## Maximum atomic spin moment and maximum gap near the Fermi level for a set of point defects in crystals that contain carbon

Each row of the table is one of 7 point defects in crystals that contain carbon, and the columns give its maximum atomic spin moment and maximum gap near the Fermi level. The numbers were calculated in VASP with HSEsol. The atomic positions and cell shapes were taken from a prior relaxation with r2SCAN.

\begin{tabular}{lrrrr}
\hline
crystal & crystal structure & defect & max. spin moment of an atom (μB) & max. gap near the Fermi level (eV) \\
\hline
NiCO3 & R-3c & Cr-doped, cell of 40 atoms & 3.63 & 1.7 \\
B4C & R-3m & B vacancy (next to 5 B and 1 C), cell of 59 atoms & 0.15 & 0.8 \\
GeC & P3m1 & 20\% Sb & 0.41 & 1.2 \\
RbCOF3 & P2\_1/c & N-doped, cell of 24 atoms & 0.58 & 3.4 \\
SiCO4 & I4\_1md & As-doped, cell of 24 atoms & 0.28 & 2.2 \\
ZnCO3 & R-3c & C vacancy, cell of 39 atoms & 1.07 & 2.3 \\
Na2MgC2O6 & R-3 & Mg vacancy, cell of 43 atoms & 0.14 & 5.9 \\
\hline
\end{tabular}

We see no clear connection between the maximum atomic spin moment and the maximum gap near the Fermi level of these crystals.